### Minimum direct gap, refractive index and static permittivity of selected crystals that contain selenium

The table below lists minimum direct gap, refractive index and static permittivity for 11 crystals that contain selenium, calculated with PBEsol in the unnamed plane-wave code.

```
crystal         structure  minimum direct gap (eV)  long-wavelength refractive index  static relative permittivity
Zn2SeS              P-4m2                     1.55                              2.60                            10
Mg2Zn2CdSe5          Imm2                     1.36                              2.50                             9
Be4CdSe2S3            R3m                     2.09                              2.45                             8
Sr2Cu2SeSF2          P4mm                     1.46                              2.42                            13
LiTaCu2Se4          P-42m                     1.93                              2.40                             6
LiGaSeS        I2_12_12_1                     2.54                              2.36                             8
MgSe             P4_2/mnm                     2.50                              2.13                             7
Mg2SeS             Pmn2_1                     2.72                              2.11                             7
Li2Se        antifluorite                     3.36                              2.10                             8
Mg8Se3S5             P3m1                     2.57                              2.10                             7
SeO2           P2_12_12_1                     3.32                              2.08                            14
```

Crystals with a higher refractive index tend to have a smaller minimum direct gap, though not without exceptions. The tendency breaks for Zn2SeS and Mg2Zn2CdSe5. Although the refractive index of Zn2SeS (2.60) is higher than that of Mg2Zn2CdSe5 (2.50), the minimum direct gap of Zn2SeS (1.55 eV) is larger than that of Mg2Zn2CdSe5 (1.36 eV). Minimum direct gap ranges from 1.36 eV for Mg2Zn2CdSe5 to 3.36 eV for Li2Se.